**Data set: formation energy and volume per atom of crystals that contain iron**

What follows is a table of formation energy and volume per atom for 12 crystals that contain iron, computed with UPET 0.3.1 at the PET-OMat-S level. The mean atomic mass listed here follows from the formula and is therefore independent of the calculations.

```
crystal                mean atomic mass (u)  formation energy (eV/atom)  volume per atom (Å³)
FeB (Cmcm)                             33.3                      -0.378                  7.97
MnFeP2 (Cm)                            43.2                      -0.634                 11.60
MnCr2Fe (P4/mmm)                       53.7                       0.098                 11.28
Fe2Ni (CdI2 type)                      56.8                       0.036                 11.45
Fe4Co3Ni (Cmmm)                        57.4                      -0.021                 11.47
MnFe6Ge (P4/mmm)                       57.8                      -0.022                 11.51
Fe5Co4Pt (P4/mmm)                      71.0                      -0.074                 11.98
ScTaFe4 (P6_3mc)                       74.9                      -0.209                 13.58
FeRu (P4/nmm)                          78.5                       0.107                 12.61
Sr2FeMoSe6 (Fm-3m)                     80.1                      -0.700                 24.71
Fe5Co2NiPt2 (P4/mmm)                   84.6                      -0.092                 12.48
Mn2Fe2Ni3Pt9 (I4/mmm)                 134.6                      -0.278                 14.14
```

Looking at the volume per atom and the mean atomic mass side by side, the two tend to increase together: a larger volume per atom mostly comes with a higher mean atomic mass. Set against Fe2Ni, MnFeP2 breaks the pattern: with 11.60 Å³ its volume per atom is larger than the 11.45 Å³ of Fe2Ni, but with 43.2 u its mean atomic mass is lower than the 56.8 u of Fe2Ni. Of all entries, Sr2FeMoSe6 has the largest volume per atom, at 24.71 Å³, while FeB has the smallest volume per atom, at 7.97 Å³.